Densities of crystals of three elements

Using MACE with MACE-MPA-0, we computed the densities of 14 crystals of three elements. The table summarizes the results. The mean atomic mass column is taken from the formulas rather than computed.

| crystal | structure | mean atomic mass (u) | density (g/cm³) |
|---|---|---|---|
| SiCO4 | F-43m | 17 | 2.14 |
| ZnSiP2 | P3m1 | 39 | 3.28 |
| NdCoO3 | cubic perovskite | 50 | 7.36 |
| LiTaSe3 | R3c | 85 | 6.30 |
| Al2CuPt3 | P4/mmm | 117 | 13.55 |
| Ga2GeS | I-42d | 61 | 4.45 |
| Fe3Co4Pt5 | Pmmm | 115 | 14.20 |
| Zn4SeS3 | Amm2 | 55 | 4.30 |
| ScInN2 | I4_1/amd | 47 | 6.37 |
| Ba3SbN | Pm-3m | 110 | 5.36 |
| TaW6N7 | R-3 | 99 | 15.52 |
| HfNbO4 | Pmmn | 56 | 8.34 |
| Al5Ga3N8 | Cm | 29 | 4.28 |
| K2AgBi | Cmcm | 99 | 4.48 |

- The highest density in the table belongs to TaW6N7 (15.52 g/cm³), the lowest to SiCO4 (2.14 g/cm³).
- Crystals with a higher density tend to have a higher mean atomic mass as well.
- NdCoO3 runs against this trend: its density is higher than that of K2AgBi (7.36 g/cm³ against 4.48 g/cm³), yet its mean atomic mass, at 50 u, is lower than the 99 u of K2AgBi.
- Although the atoms of K2AgBi are heavier than those of NdCoO3, K2AgBi is less dense, because each atom occupies more volume: 36.64 Å³ against 11.33 Å³.